# Crystals that contain lead: band gaps

For 17 crystals that contain lead, the band gaps were calculated with HSE06@PBE in GPAW and collected in the table below. The geometries used here came from an earlier relaxation with PBE. The mean atomic mass was not a calculated result. It followed directly from the chemical formula.

```
crystal	structure	band gap (eV)	mean atomic mass (u)
K2SnPbCl6	P4/mmm	1.9	61.68
ZnPb2F6	I4/mmm	5.6	65.97
RbPb2IO6	Fm-3m	3.4	72.28
Cs2Pb2Br3Cl3	Amm2	2.7	102.63
SnPbO3	P4/mbm	2.4	74.78
PbGeO3	R32	2.0	65.57
Sr2Hf3PbO9	P4/mmm	4.5	70.79
SiGe2Pb3C6	P31m	1.1	72.25
TaPb2BiO6	R-3	2.9	90.03
SnPbO3	C2/m	2.3	74.78
GePbC2	P3m1	0.8	75.96
CsSnPbBr5	Fmmm	3.4	107.29
CsRb3PbCl6	R-3c	5.2	73.56
ZnPbSe2	P3m1	1.2	107.63
Li2Nb2PbO7	I4/mmm	3.3	43.24
Cd3PbSe2S2	Pm	1.4	95.81
SnPbB12	P4/mmm	1.4	32.55
```

The mean atomic mass and the band gap showed no evident connection among these crystals. Divided into the 3 crystals that contain germanium and the remaining ones, the table gave mean values of band gap of 1.3 eV and 3.0 eV.